**Crystals of two elements: calculated degrees of spin polarisation near the Fermi level**

For 15 crystals of two elements, the table gives the degrees of spin polarisation near the Fermi level. These values come from calculations with LDA, carried out in VASP 6.6.1. Before these calculations, the structures had been relaxed with a different method, PBE. Unlike the other columns, the mean atomic mass needs no calculation beyond the chemical formula.

```
crystal    structure  degree of spin polarisation (%)  mean atomic mass (u)
FeB             Pnma                             76.7                  33.3
VPt3      Cu3Au type                             74.0                 159.0
Co2Cu         I4/mcm                             72.0                  60.5
Fe3Co5          Pmm2                             68.6                  57.8
CoAg3          P-6m2                             65.4                  95.6
FeNi3           Pmmn                             61.6                  58.0
Ni3Pt     Cu3Au type                             61.6                  92.8
CoCu            C2/m                             61.5                  61.2
Co3Cu5          P2/m                             58.7                  61.8
Ni3Sn           R-3m                             55.6                  73.7
Mn3Fe5         Im-3m                             51.6                  55.5
LuCo2    cubic Laves                             46.1                  97.6
CoMo          P4/mmm                             36.3                  77.4
CuRh2         I4/mcm                              5.8                  89.8
MnGe           P2_13                              5.5                  63.8
```

Of all the crystals listed, FeB has the highest degree of spin polarisation near the Fermi level (76.7 %) and MnGe the lowest (5.5 %). Knowing the mean atomic mass of a crystal in this table tells us little about its degree of spin polarisation near the Fermi level.